Antimony-doped crystals, calculated maximum gap near the Fermi level and maximum atomic spin moment

Values of maximum gap near the Fermi level and maximum atomic spin moment are given for 8 antimony-doped crystals. All were obtained from LDA calculations performed with CP2K 2026.2. The crystal structures were relaxed beforehand with PBEsol, a different method from the one used for these values.

```
crystal    crystal structure                                                               defect  max. gap near the Fermi level (eV)  max. spin moment of an atom (μB)
MgF2                P4_2/mnm  Sb-doped, −2.4% biaxial strain in the (001) plane, cell of 24 atoms                               3.079                              0.94
SiGeO4                C222_1                                           Sb-doped, cell of 24 atoms                               2.447                              0.46
SnF2                P4_12_12                                           Sb-doped, cell of 24 atoms                               2.276                              0.82
SiGeN2O                   Cm                                           Sb-doped, cell of 30 atoms                               1.609                              0.47
TiGeO3                     –                                    Sb-doped, sheet, cell of 30 atoms                               1.583                              0.15
K3Na3B2S6                P-1                                           Sb-doped, cell of 28 atoms                               1.154                              0.82
Zn3CdSeS3                R3m                                           Sb-doped, cell of 32 atoms                               1.086                              0.50
MnGeO3                   R-3                                           Sb-doped, cell of 40 atoms                               0.375                              4.69
```

The largest and smallest values of the maximum gap near the Fermi level are those of Sb-doped MgF2 (3.079 eV) and Sb-doped MnGeO3 (0.375 eV). In this table the maximum gap near the Fermi level and the maximum atomic spin moment show no clear relation.